Table of distance to the site's neighbours, maximum gap near the Fermi level and change in volume per atom for point defects in crystals that contain tellurium

For 8 point defects in crystals that contain tellurium, the distance to the site's neighbours, maximum gap near the Fermi level and change in volume per atom were calculated with rVV10 using the unnamed code. The results are given in the table below.

| crystal | crystal structure | defect | mean distance to neighbours (Å) | max. gap near the Fermi level (eV) | change in volume (%) |
|---|---|---|---|---|---|
| YSiTe3 | P-31m | P-doped, cell of 30 atoms | 2.2088 | 0.601 | -2.5 |
| Bi2Sb2Te5S | Cm | Cd-doped, cell of 30 atoms | 3.1206 | 0.413 | -1.0 |
| SnPbTeSe | R3m | Cu-doped, cell of 28 atoms | 3.1218 | 0.409 | -2.3 |
| WMo3Te8 | P-6m2 | Se-doped, cell of 36 atoms | 2.5851 | 0.640 | -0.8 |
| GeSb2Te4 | R3m | Na-doped, cell of 28 atoms | 3.1631 | 0.296 | -1.4 |
| ScGe2SbTe5 | P3m1 | Se-doped, cell of 36 atoms | 2.8328 | 0.333 | -0.8 |
| Ge2Sb2Te5 | P-3m1 | 12.5% Sn | 3.1807 | 0.290 | -0.6 |
| Mo2Te3Se | P3m1 | 8.33% Sb | 2.8201 | 0.365 | -0.7 |

A tendency was seen for the distance to the site's neighbours to be smaller in crystals with a larger maximum gap near the Fermi level. Compared with Mo2Te3Se with 8.33% Sb, Cd-doped Bi2Sb2Te5S had a larger maximum gap near the Fermi level (0.413 eV against 0.365 eV) but a larger distance to the site's neighbours (3.1206 Å against 2.8201 Å), contrary to the trend.